## Computed minimum direct gap, effective electron mass and effective hole mass of crystals of space group Pm that contain nitrogen

Calculated minimum direct gap, effective electron mass and effective hole mass are given here for 17 crystals of space group Pm that contain nitrogen. The method is PBEsol, and the program is VASP.

| crystal | minimum direct gap (eV) | electron mass (mₑ) | hole mass (mₑ) |
|---|---|---|---|
| YAl2Ga4InN8 | 1.46 | 0.2 | 0.861 |
| Sc3BN4 | 0.94 | 0.9 | 0.926 |
| Sc3GaN4 | 1.39 | 0.6 | 0.387 |
| Al3BN4 | 4.26 | 0.4 | 0.828 |
| La2Sc2N3F3 | 2.01 | 0.9 | 1.432 |
| Al2InBN4 | 2.24 | 0.3 | 0.757 |
| NbZn2BiN4 | 1.09 | 0.6 | 0.657 |
| AlGa4In3N8 | 0.76 | 0.1 | 0.333 |
| AlGaB4N6 | 2.71 | 0.4 | 0.807 |
| B4PN3 | 1.49 | 0.4 | 0.290 |
| ScGaIn2N4 | 0.97 | 0.2 | 0.395 |
| HfSi5N8 | 3.00 | 0.9 | 1.184 |
| Au2SeC2SN2 | 2.25 | 1.2 | 0.933 |
| Y2AlBN4 | 0.55 | 0.5 | 1.517 |
| Zn6WMoN8 | 2.54 | 1.5 | 1.406 |
| La8Se3S3N4 | 1.48 | 0.9 | 1.057 |
| Ga3InN4 | 0.96 | 0.1 | 0.336 |

At 1.517 mₑ, Y2AlBN4 has the largest effective hole mass in the table. At the other end stands B4PN3, with 0.290 mₑ. Where the effective electron mass is larger, the effective hole mass is usually larger too. The tendency fails for Sc3GaN4 and YAl2Ga4InN8. The effective electron mass is 0.6 mₑ for Sc3GaN4 and 0.2 mₑ for YAl2Ga4InN8. The effective hole mass is 0.387 mₑ for Sc3GaN4 and 0.861 mₑ for YAl2Ga4InN8, so that of Sc3GaN4 is smaller.